The band gap on the k-point mesh and net spin moment per atom of 6 crystals that contain potassium were calculated with r2SCAN. The program was VASP. The results are in the table. The structures used here come from an earlier relaxation with PBE+U. Zero stands for any gap under 0.1 eV. Unlike the other values, the mean atomic mass follows directly from the formula.

```json
[
  {"crystal": "RbK2Cr8O17", "structure": "Cm", "gap on the k-point mesh (eV)": 0.00, "net moment per atom (μB)": 0.607, "mean atomic mass (u)": 30.41},
  {"crystal": "K2MnNiF8", "structure": "P2_1/c", "gap on the k-point mesh (eV)": 0.92, "net moment per atom (μB)": 0.416, "mean atomic mass (u)": 28.65},
  {"crystal": "K2V5O10", "structure": "P1", "gap on the k-point mesh (eV)": 0.48, "net moment per atom (μB)": 0.059, "mean atomic mass (u)": 28.99},
  {"crystal": "K3MnPdO4", "structure": "Cmcm", "gap on the k-point mesh (eV)": 1.37, "net moment per atom (μB)": 0.000, "mean atomic mass (u)": 38.07},
  {"crystal": "KGaCoF6", "structure": "Imma", "gap on the k-point mesh (eV)": 1.78, "net moment per atom (μB)": 0.000, "mean atomic mass (u)": 31.30},
  {"crystal": "Rb2KFe2F7", "structure": "I4/mmm", "gap on the k-point mesh (eV)": 1.32, "net moment per atom (μB)": 0.000, "mean atomic mass (u)": 37.89}
]
```

Crystals with a larger net spin moment per atom mostly have a smaller band gap on the k-point mesh. The trend has exceptions. One is K2MnNiF8. Its net spin moment per atom is 0.416 μB, above the 0.059 μB of K2V5O10. But its band gap on the k-point mesh, 0.92 eV, is larger than the 0.48 eV of K2V5O10.